For 13 films that contain sulfur, ionisation energy and band gap were calculated with PBE, using Quantum ESPRESSO. The results are tabulated below.

```
crystal,crystal structure,film,ionisation energy (eV),band gap (eV)
Zn3Se2S(10-10),P6_3mc,3.4 Å,5.726,2.28
Al2CS(11-20),P3m1,3.5 Å,5.258,1.81
Zn3Cd2TeS4(11-20),R3m,4.1 Å,5.961,2.49
Zn4CdTeS4(11-20),R3m,8.0 Å,5.562,1.70
ZnBe3Te2S2(11-20),R3m,9.6 Å,5.377,1.79
CdPbSeS(11-20),R3m,8.3 Å,4.968,1.46
MgHgS2(11-20),R3m,6.2 Å,5.863,1.71
PbS(001),rock salt,18.0 Å,4.488,1.15
Pb5Se4S(100),Immm,4.4 Å,4.807,1.49
CuAgS(010),Cmcm,13.7 Å,4.766,0.46
Hf2SN2(11-20),P6_3/mmc,7.2 Å,6.230,1.86
ZnS(110),zinc blende,7.7 Å,6.110,2.42
WSBr(001),F-43m,15.1 Å,4.569,0.58
```

The highest ionisation energy in the table belongs to Hf2SN2(11-20) (6.230 eV), the lowest to PbS(001) (4.488 eV). Ionisation energy and band gap tend to rise together: where ionisation energy is higher, band gap is usually larger.

Zn4CdTeS4(11-20) and Al2CS(11-20) go against this tendency. Zn4CdTeS4(11-20) has the higher ionisation energy (5.562 eV against 5.258 eV), yet its band gap is smaller: 1.70 eV against 1.81 eV. The ionisation energy of Pb5Se4S(100) and CuAgS(010) is almost equal, 4.807 eV and 4.766 eV. Their band gap differs clearly: 1.49 eV against 0.46 eV. Mean ionisation energy: 4.754 eV for the 3 crystals that contain lead, 5.542 eV for the rest.